The defect formation energy and gap between filled and empty levels of 7 point defects in crystals that contain selenium are given below. Each value is a calculated result. The calculations used PBE+D3(BJ) in Quantum ESPRESSO.

```
crystal,crystal structure,defect,defect formation energy (eV),gap between filled and empty levels (eV)
BiSb5Te6Se3,Cm,"Te-on-Sb antisite (site 2 of 5), cell of 30 atoms",0.9,0.00
Bi4Te3Se3,Pm,"Bi vacancy (site 6 of 8), cell of 39 atoms",2.2,0.00
SnSe2,P6_3mc,"Se vacancy (site 1 of 2), −3% biaxial strain in the (0001) plane, cell of 23 atoms",1.3,0.00
Sn2Se3S,P3m1,"Sn-on-S antisite, cell of 24 atoms",0.9,0.00
Sb4Te5Se,C2/m,"Te vacancy (site 3 of 3), cell of 29 atoms",1.8,0.00
Ga3InSe3S,P3m1,"Ga-on-In antisite, cell of 32 atoms",-0.3,0.73
Sn3SeS5,P3m1,"Se-on-S antisite (site 1 of 5), cell of 36 atoms",0.3,0.73
```

The gap between filled and empty levels mostly falls as the defect formation energy grows. A few crystals may break this pattern. The mean defect formation energy is 0.3 eV for the 3 crystals that contain sulfur. It is 1.6 eV for the others.

All defects here carry no charge. The energies refer to exchange of atoms with the pure elements.